# Calculated elastic constant C13, Poisson's ratio, minimum optical phonon frequency and elastic constant C33 for crystals that contain niobium

Below are elastic constant C13, Poisson's ratio, minimum optical phonon frequency and elastic constant C33 for 13 crystals that contain niobium. Every value is a calculated result. The calculations used CHGNet 0.3.0 and were run in the chgnet package.

```
crystal,structure,C13 (GPa),Poisson's ratio,min. optical phonon at Γ (cm⁻¹),C33 (GPa)
Li2TaNbO6,R-3,92,0.25,-46.7,220
Li2NbVO6,R3,50,0.26,151.5,141
Li2NbBiO6,R3,71,0.26,138.4,166
Li2NbSbO6,R-3,91,0.27,110.8,199
Li2NbVO6,R-3,98,0.27,-230.2,222
Ba2NbFeO6,P4/mmm,83,0.29,-142.1,176
Sr2NbSnO6,P4/mmm,90,0.33,-95.0,269
NbPbNO2,P4/mmm,128,0.35,-397.9,308
Ba2NbBiO6,P4/mmm,62,0.36,-311.8,181
Hf2TiNbO8,P-42m,152,0.39,70.4,355
NbAs,I4_1md,137,0.41,83.6,164
NbB2,P6/mmm,265,0.42,121.0,290
NbN,WC type,277,0.42,433.4,668
```

Of the crystals in the table, 10 contain oxygen. Their mean Poisson's ratio is 0.30. For the rest the mean is 0.42. The elastic constant C13 and the Poisson's ratio mostly rise together. Where the elastic constant C13 is higher, the Poisson's ratio is usually higher too. The tendency does not hold for every pair. For Li2TaNbO6, the elastic constant C13 is higher than for Ba2NbBiO6 (92 GPa and 62 GPa), but the Poisson's ratio is lower (0.25 and 0.36). A further exception concerns Li2NbVO6 (R-3) and Sr2NbSnO6. Of the two, Li2NbVO6 (R-3) has the higher elastic constant C13: 98 GPa compared with 90 GPa. Yet the Poisson's ratio of Li2NbVO6 (R-3) is lower than that of Sr2NbSnO6: 0.27 compared with 0.33. Read negative phonon frequencies as imaginary frequencies. Their presence shows that the structure is not stable in the form calculated.